I ran LAK calculations in VASP for 10 crystals of three elements and collected their net spin moment per atom and density of states near the Fermi level in the table below. All structures used here had already been relaxed with PBE.

```
crystal            net moment per atom (μB)  DOS within 0.2 eV of the Fermi level (states/eV per atom)
TiAl2Co2 (I4/mmm)                       0.7                                                        0.7
CoNiCu (I4mm)                           0.9                                                        0.7
FeNi2Pt (Pmmm)                          1.3                                                        0.7
Fe2NiCu (P3m1)                          1.6                                                        0.6
Fe2Co3Ag3 (P4mm)                        1.4                                                        0.6
Al2Co2Cu (I4/mmm)                       0.6                                                        0.5
FeMo3N4 (P2/m)                          0.4                                                        0.5
MnCo2Ge (Heusler)                       1.3                                                        0.4
NbRuO4 (Cmmm)                           0.2                                                        0.3
MnBC (P-6m2)                            1.3                                                        0.1
```

Comparing net spin moment per atom with density of states near the Fermi level across these crystals gives no recognisable trend. Taking only the 3 crystals that contain nickel, I get a mean density of states near the Fermi level of 0.7 states/eV per atom, compared with 0.4 states/eV per atom for all other entries.